**Films with (10-10) faces that contain tellurium, with calculated mean nearest-neighbour distance and surface energy**

Here you will find 7 films with (10-10) faces that contain tellurium, each with its mean nearest-neighbour distance and surface energy. None of these values are measured. They come from SevenNet-l3i5 calculations run in SevenNet 0.13.0.

| crystal | crystal structure | film | mean nearest-neighbour distance (Å) | surface energy (J/m²) |
|---|---|---|---|---|
| Zr3Te2S(10-10) | R32 | 3.7 Å | 2.6858 | 0.746 |
| ZnCoTe2(10-10) | P-3m1 | 7.3 Å | 2.5891 | 0.279 |
| Mg3Cd3Te2SeS3(10-10) | P31m | 13.0 Å | 2.5324 | 0.260 |
| HgTe(10-10) | P3_121 | 10.9 Å | 2.7502 | 0.085 |
| TlMo3Te3(10-10) | P6_3/m | 8.4 Å | 2.8515 | 0.051 |
| CdTe(10-10) | P3_221 | 13.3 Å | 2.7813 | 0.281 |
| MgTe(10-10) | NiAs type | 10.9 Å | 2.9459 | 0.296 |

Of the crystals listed, MgTe(10-10) has the largest mean nearest-neighbour distance (2.9459 Å) and Mg3Cd3Te2SeS3(10-10) the smallest (2.5324 Å). We see no clear connection between the mean nearest-neighbour distance and the surface energy of these crystals.